## Computed density, band gap and volume per atom across crystals of space group Fm-3m that contain oxygen

For 10 crystals of space group Fm-3m that contain oxygen, density, band gap and volume per atom were calculated with VASP at the RPBE level, and the results are collected below. Mean atomic masses were taken from the formulas, not from the calculations. With RPBE, calculated band gaps usually come out smaller than measured values. Volumes from RPBE are usually slightly larger than measured ones, which makes the densities slightly too low.

| crystal | density (g/cm³) | mean atomic mass (u) | band gap (eV) | volume per atom (Å³) |
|---|---|---|---|---|
| BaSrHf2O6 | 7.60 | 68 | 3.7 | 14.82 |
| Ba2TaAlO6 | 7.18 | 58 | 3.5 | 13.39 |
| Sr2CuWO6 | 6.50 | 52 | 0.0 | 13.25 |
| SrTi2PbO6 | 6.37 | 49 | 1.8 | 12.67 |
| Ba2YNbO6 | 5.76 | 55 | 2.9 | 15.94 |
| LaYTi2O6 | 5.62 | 42 | 0.0 | 12.39 |
| BaSrZr2O6 | 5.50 | 50 | 3.2 | 15.19 |
| BaSrTi2O6 | 5.32 | 42 | 1.7 | 13.00 |
| SrCaTi2O6 | 4.30 | 32 | 1.8 | 12.33 |
| SrMgTi2O6 | 4.17 | 30 | 1.9 | 12.10 |

In general, the volume per atom is larger where the mean atomic mass is higher, with some exceptions. The trend does not hold for BaSrHf2O6 and Ba2YNbO6. Although BaSrHf2O6 has the higher mean atomic mass (68 u against 55 u), its volume per atom is smaller: 14.82 Å³ against 15.94 Å³. One more exception appears for Ba2TaAlO6 and BaSrZr2O6. Even though Ba2TaAlO6 has the higher mean atomic mass, 58 u versus 50 u for BaSrZr2O6, the volume per atom of Ba2TaAlO6 is smaller, with 13.39 Å³ versus 15.19 Å³. On average, the volume per atom comes to 12.50 Å³ for the 5 crystals that contain titanium, against 14.52 Å³ for the rest.